# Table of calculated distance to the site's neighbours and change in volume per atom: point defects in crystals that contain selenium

The following table gives the distance to the site's neighbours and change in volume per atom of 13 point defects in crystals that contain selenium, as calculated in VASP with PBE+D3(BJ).

```
crystal	crystal structure	defect	mean distance to neighbours (Å)	change in volume (%)
NbSeS	P3m1	25% In	2.6608	4.67
Al2SeS	P-6m2	Sn-doped, cell of 32 atoms	2.5817	0.51
W4Te3Se5	P3m1	Nb-doped, cell of 36 atoms	2.6601	0.23
WMo3Te4Se4	P3m1	I-doped, cell of 36 atoms	2.7399	-0.03
Mo4Te4Se3S	P3m1	Bi-doped, cell of 36 atoms	2.8890	-0.25
Ga2SeS	P3m1	I-doped, cell of 32 atoms	2.8141	1.85
Sn4Se3S5	P3m1	25% Bi	2.8369	1.98
Sb2TeSe2	R3m	25% I, −1% biaxial strain in the (0001) plane	3.1315	1.50
Mo2TeSe2S	P3m1	Cl-doped, +1.6% biaxial strain in the (0001) plane, cell of 24 atoms	2.4830	-0.21
TiSnSe4	P-3m1	In-doped, cell of 24 atoms	2.7412	1.84
W2SeS3	Pmm2	Bi-doped, cell of 24 atoms	2.8741	2.73
GaIn3TeSe3	P3m1	Bi-doped, cell of 32 atoms	2.9271	-0.59
ReW3Se2S6	Cm	16.7% P	2.4238	-0.34
```

The largest distance to the site's neighbours in the table belongs to Sb2TeSe2 with 25% I (3.1315 Å), and the smallest belongs to ReW3Se2S6 with 16.7% P (2.4238 Å). The distance to the site's neighbours does not follow the change in volume per atom in any clear way across this set.